Crystals that contain iron: net spin moments per atom

This table covers 6 crystals that contain iron. Its columns give the net spin moments per atom, computed with PBE+D2 using Quantum ESPRESSO. The structures were relaxed beforehand. That was done with PBEsol. One column is different. The mean atomic mass comes from the formula, not from the calculations.

| crystal | structure | mean atomic mass (u) | net moment per atom (μB) |
|---|---|---|---|
| Fe3Co3Si2 | R3m | 50 | 1.33 |
| AlFeCo2 | Cmcm | 50 | 1.24 |
| ZnFe3C | Pm-3m | 49 | 0.82 |
| GaFe3C | Pm-3m | 50 | 0.64 |
| FeAl2O4 | spinel | 25 | 0.00 |
| FeP | Pnma | 43 | 0.00 |

Put the mean atomic mass next to the net spin moment per atom. Where the mean atomic mass is higher, the net spin moment per atom is mostly larger as well. GaFe3C and ZnFe3C break the pattern. The mean atomic mass of GaFe3C is higher: 50 u against 49 u. But its net spin moment per atom is smaller: 0.64 μB against 0.82 μB.